**Mean nearest-neighbour distance and density of states near the Fermi level for a set of films with (100) faces**

The table below gives the mean nearest-neighbour distance and density of states near the Fermi level of 9 films with (100) faces, calculated with PBE in VASP 6.6.1.

```
crystal         crystal structure                    film  mean nearest-neighbour distance (Å)  DOS within 0.2 eV of the Fermi level (states/eV per atom)
K3PtO2(100)              P4_2/mnm                  12.5 Å                                 2.28                                                      1.470
CeNi2SiGe(100)               I4mm                   8.2 Å                                 2.41                                                      1.787
CaCo2As2(100)              I4/mmm                   6.0 Å                                 2.41                                                      0.820
Fe2CoNi2(100)                   –  7 Å, Co at the surface                                 2.43                                                      1.077
TaWSi4(100)                  Cmmm                   9.2 Å                                 2.59                                                      0.537
AlWBi(100)                   I4mm                   7.0 Å                                 2.62                                                      0.662
NbMo(100)                    Cmmm                   9.7 Å                                 2.71                                                      1.322
SrCu2Sb2(100)              P4/nmm                   9.2 Å                                 2.76                                                      0.407
In2Au(100)                 P4/nmm                   7.1 Å                                 2.88                                                      0.437
```

Crystals with a higher density of states near the Fermi level tend, on the whole, to have a smaller mean nearest-neighbour distance. This does not hold for NbMo(100) and CaCo2As2(100). The density of states near the Fermi level of NbMo(100) is higher, at 1.322 states/eV per atom against 0.820 states/eV per atom, but its mean nearest-neighbour distance is larger, at 2.71 Å against 2.41 Å. The density of states near the Fermi level is highest for CeNi2SiGe(100) and lowest for SrCu2Sb2(100), at 1.787 states/eV per atom and 0.407 states/eV per atom.